### Band gap and formation energy calculated for crystals of space group Amm2 that contain oxygen

For this part of the report, 10 crystals of space group Amm2 that contain oxygen were calculated with PBEsol in Quantum ESPRESSO 7.5, and their band gap and formation energy are given in the table.

| crystal | band gap (eV) | formation energy (eV/atom) |
|---|---|---|
| MgZrHfO5 | 4.5 | −3.3306 |
| Hf4ZnCdO10 | 3.6 | −2.9742 |
| TaVIn2O8 | 3.2 | −2.1770 |
| Mg2CrSeO8 | 2.6 | −1.8506 |
| K3Ta2NbB2O12 | 2.4 | −2.6730 |
| K2NaLiTa4O12 | 2.3 | −2.7235 |
| VPb2BiO6 | 1.3 | −1.6056 |
| BaSrRu2O6 | 0.0 | −1.8095 |
| CuAgO4 | 0.0 | 0.1373 |
| SrCaRu2O6 | 0.0 | −1.8816 |

When the crystals were compared, those with a larger band gap mostly had a lower formation energy. TaVIn2O8 and K2NaLiTa4O12 went against this. With 3.2 eV, TaVIn2O8 had a larger band gap than K2NaLiTa4O12, which had 2.3 eV. Even so, the formation energy of TaVIn2O8, −2.1770 eV/atom, was higher than that of K2NaLiTa4O12, −2.7235 eV/atom. Another exception was VPb2BiO6 compared with SrCaRu2O6. With 1.3 eV, VPb2BiO6 had the larger band gap (against 0.0 eV for SrCaRu2O6), yet we obtained a higher formation energy for VPb2BiO6, −1.6056 eV/atom against −1.8816 eV/atom. It was expected that the PBEsol band gaps would be smaller than measured values, as is usually the case.